### Work function, maximum atomic spin moment and surface energy for a set of films with (110) faces

Listed here are 12 films with (110) faces with their work function, maximum atomic spin moment and surface energy, calculated with PBEsol in the unnamed plane-wave code.

```
crystal        crystal structure    film  work function (eV)  max. spin moment of an atom (μB)  surface energy (J/m²)
VO2(110)                P4_2/mnm  12.8 Å               5.410                             1.006                    0.4
EuO(110)               rock salt   3.5 Å               2.295                             6.379                    0.9
DyNiSb(110)         half-Heusler   4.4 Å               3.189                             4.590                    1.2
CoPd(110)                   Pmmm   4.2 Å               5.152                             1.946                    1.9
VAlCo2(110)              Heusler   4.0 Å               4.739                             0.000                    2.4
MnGaCo2(110)             Heusler   8.0 Å               4.771                             3.015                    2.5
MnCo3(110)                P4/mmm   7.9 Å               4.926                             3.441                    2.6
FeNi2(110)                I4/mmm   3.5 Å               4.827                             2.897                    2.7
CoNiPtRu(110)               P4mm   3.7 Å               5.226                             1.583                    2.7
Ni(110)                      fcc   3.7 Å               4.591                             0.833                    2.7
FeNi(110)                 P4/mmm   7.0 Å               4.728                             2.876                    2.8
EuB6(110)                  Pm-3m   8.8 Å               5.026                             6.641                    3.2
```

The maximum atomic spin moment shows no clear trend with the work function.